### Worked example: minimum optical phonon frequency, shear modulus and maximum zone-centre phonon frequency without LO shift of crystals of space group C222

Here are 13 crystals of space group C222 together with their minimum optical phonon frequency, shear modulus and maximum zone-centre phonon frequency without LO shift. These values are calculated, not measured: the method is PET-OMAD-S, and the program is UPET.

```
crystal	min. optical phonon at Γ (cm⁻¹)	shear modulus (GPa)	max. phonon at Γ, no LO shift (cm⁻¹)
AlIn4BAs6	48.6	30.9	499
Ga4Cu2AsPSe4	60.0	31.1	346
AlGa2In3P6	67.9	34.4	408
Ga6AsP5	80.3	43.5	368
Ta2NbGe6	101.6	105.4	255
HfTa2Si6	102.6	116.1	385
Al6AsP5	103.6	41.5	438
HfNb2Si6	114.3	110.0	372
HfV2Si6	120.9	115.6	418
ZrTa2MoSi8	123.2	112.7	406
Ta2VSi6	125.5	127.8	422
Ta2WSi6	127.1	128.7	411
HfMo2Si6	132.2	119.3	407
```

Of all the crystals listed, AlIn4BAs6 has the highest maximum zone-centre phonon frequency without LO shift, 499 cm⁻¹, while Ta2NbGe6 has the lowest, 255 cm⁻¹. Comparing minimum optical phonon frequency with maximum zone-centre phonon frequency without LO shift, we find no clear relation between the two in this table. The mean maximum zone-centre phonon frequency without LO shift is 448 cm⁻¹ for the 3 crystals that contain aluminium and 379 cm⁻¹ for those that do not.

These calculations say nothing about whether each crystal can be made, and a few exist only on paper.